We calculated the formation energy and density of 11 crystals that contain antimony with r2SCAN, using VASP, and collected the results in this table.

```
crystal      structure  formation energy (eV/atom)  density (g/cm³)
GeSb         CsCl type                      0.4752            7.123
Hg6Sb3As          R-3m                      0.2636            8.983
B3Sb2As          I-4m2                      0.2363            5.836
In6Sb3PN2           Cm                      0.0973            5.816
VCd2SbAs4         Pmm2                     -0.0402            5.360
Ga3In2Sb3P2       Imm2                     -0.2843            5.266
In4SbAsP2          R3m                     -0.3027            5.200
Pd2Sb2PCl         P2_1                     -0.3837            6.970
Al6Sb2AsP3          Pm                     -0.5053            3.360
Na3SbTe4          Cmmm                     -0.5882            4.734
LiSbSe2           R-3m                     -0.7119            5.158
```

In most cases, the crystals with a higher formation energy also show a higher density. Not every pair fits. The formation energy of VCd2SbAs4 is higher than that of Pd2Sb2PCl (-0.0402 eV/atom against -0.3837 eV/atom), and still the density of VCd2SbAs4 is lower (5.360 g/cm³ against 6.970 g/cm³). A further case is Al6Sb2AsP3 compared with LiSbSe2. With -0.5053 eV/atom against -0.7119 eV/atom, the formation energy of Al6Sb2AsP3 is higher, yet its density is lower: 3.360 g/cm³ for Al6Sb2AsP3 and 5.158 g/cm³ for LiSbSe2. Calculations like these don't show whether all of these crystals can actually be made, and some of them exist only on paper.